Results: minimum direct gaps of crystals that contain lead

This page collects the minimum direct gaps of 14 crystals that contain lead, as calculated with r2SCAN+rVV10 in VASP 6.6.1. Structures were not relaxed in these runs but taken from a prior relaxation with rev-vdW-DF2. The mean atomic mass depends only on the formula, so it is not an outcome of the calculations.

| crystal | structure | minimum direct gap (eV) | mean atomic mass (u) |
|---|---|---|---|
| ScTaPb2O6 | Pmm2 | 3.136 | 73.63 |
| MgCdPb2O4 | P4mm | 1.716 | 76.89 |
| SnPbCl4 | C2/m | 3.001 | 77.95 |
| GePbO2 | Pnma | 2.450 | 77.96 |
| Sr2Pb2SO3 | Fmm2 | 0.839 | 83.71 |
| CdPbO2 | P4mm | 1.924 | 87.90 |
| SnPbO2 | P2_1/m | 2.317 | 89.48 |
| GeSnPb2S4 | Pm | 1.169 | 91.75 |
| SnPbBr4 | C2/m | 2.503 | 107.59 |
| SnPbI4 | C2/m | 2.243 | 138.92 |
| PbSe | Cmcm | 1.130 | 143.09 |
| SnPbTe2 | Pmn2_1 | 0.556 | 145.28 |
| Pb2TeSe | P4/nmm | 0.656 | 155.24 |
| PbBi2Te4 | R-3m | 0.682 | 162.22 |

ScTaPb2O6 has the largest minimum direct gap in the table, at 3.136 eV, while SnPbTe2 has the smallest minimum direct gap, at 0.556 eV. Broadly speaking, crystals whose minimum direct gap is larger mostly have a lower mean atomic mass. Comparing SnPbBr4 and MgCdPb2O4 shows an exception. The minimum direct gap is larger for SnPbBr4 (2.503 eV) than for MgCdPb2O4 (1.716 eV). The mean atomic mass, however, is higher for SnPbBr4 (107.59 u) than for MgCdPb2O4 (76.89 u). The minimum direct gap decreases step by step along SnPbCl4 3.001 eV, SnPbBr4 2.503 eV, SnPbI4 2.243 eV, in which one element is replaced by the one below it in the same group.